**Crystals that contain gold compared by longitudinal speed of sound, transverse speed of sound and volume per atom**

The table below lists the longitudinal speed of sound, transverse speed of sound and volume per atom of 12 crystals that contain gold. All values were calculated with LDA in GPAW 26.7.0.

| crystal | structure | longitudinal speed of sound (km/s) | transverse speed of sound (km/s) | volume per atom (Å³) |
|---|---|---|---|---|
| Nb7Au | Im-3m | 5.4 | 2.7 | 16.9 |
| TiAlAu | half-Heusler | 5.1 | 2.7 | 17.9 |
| Mg4AuRh3 | Im-3m | 5.0 | 2.7 | 14.7 |
| ZrAlAu | half-Heusler | 5.0 | 2.6 | 19.9 |
| HfAlAu | half-Heusler | 4.5 | 2.4 | 19.6 |
| Au3Rh | Cu3Au type | 3.8 | 1.4 | 16.0 |
| CuAu3 | Cu3Au type | 3.7 | 1.5 | 15.5 |
| Au3N | ReO3 type | 3.6 | 1.4 | 19.0 |
| LiAu3 | Cu3Au type | 3.5 | 1.6 | 15.6 |
| CdAu3 | Cu3Au type | 3.4 | 1.2 | 17.1 |
| Ba2AgAuBi2 | P-6m2 | 3.0 | 1.7 | 30.8 |
| Au4BrN | P-43m | 2.8 | 0.3 | 21.9 |

The longitudinal speed of sound and the transverse speed of sound tend to go together in this table: a higher longitudinal speed of sound usually comes with a higher transverse speed of sound. Au3Rh and Ba2AgAuBi2 go against this trend. Au3Rh has the higher longitudinal speed of sound of the two (3.8 km/s against 3.0 km/s), yet its transverse speed of sound (1.4 km/s) is lower than that of Ba2AgAuBi2 (1.7 km/s).